For 7 crystals of space group Imm2, the table gives the effective electron mass, band gap and effective hole mass as calculated with GLLB-SC. The calculations were run in GPAW 26.7.0. The calculations start from structures that were relaxed earlier with r2SCAN.

| crystal | electron mass (mₑ) | band gap (eV) | hole mass (mₑ) |
|---|---|---|---|
| BaGe6N8 | 0.6 | 4.7 | 1.601 |
| Ta3N5 | 1.6 | 2.7 | 0.749 |
| BeCd2SeS2 | 0.2 | 2.9 | 0.412 |
| ZnCd2SeS2 | 0.1 | 2.2 | 0.341 |
| B3As2N | 0.4 | 0.4 | 0.251 |
| MgCdHgTe3 | 0.1 | 1.3 | 0.238 |
| Cd2HgSeS2 | 0.1 | 1.0 | 0.235 |

If only the 4 crystals that contain cadmium are considered, the mean effective electron mass is 0.1 mₑ. The remaining crystals give a mean of 0.9 mₑ. In this table, a larger effective hole mass mostly goes along with a larger effective electron mass. This does not hold for BaGe6N8 and Ta3N5. Although BaGe6N8 has the larger effective hole mass of the two (1.601 mₑ against 0.749 mₑ), its effective electron mass is smaller, at 0.6 mₑ against 1.6 mₑ.